# The density and mean nearest-neighbour distance of crystals of space group C2/m

The density and mean nearest-neighbour distance of 7 crystals of space group C2/m are given in the table below. None of these values is measured: each was calculated with MACE-MPA-0 in MACE.

| crystal | density (g/cm³) | mean nearest-neighbour distance (Å) |
|---|---|---|
| Ta2Mo3 | 12.9 | 2.72 |
| Pd3Bi2Se2 | 9.4 | 2.60 |
| MgZn2Hg2O5 | 8.6 | 2.15 |
| Ga3AlN4 | 6.5 | 2.09 |
| LuGaAg2O4 | 7.7 | 2.07 |
| Ti3WO8 | 5.7 | 1.98 |
| LaCN | 5.4 | 1.74 |

The data suggest that the mean nearest-neighbour distance tends to increase with the density, even if not every crystal follows this. LuGaAg2O4 and Ga3AlN4 are a case where the tendency fails, since LuGaAg2O4 has the higher density (7.7 g/cm³ compared with 6.5 g/cm³) but a mean nearest-neighbour distance that is smaller (2.07 Å compared with 2.09 Å). Looking at the mean nearest-neighbour distance, the two ends of the range are Ta2Mo3 at 2.72 Å and LaCN at 1.74 Å.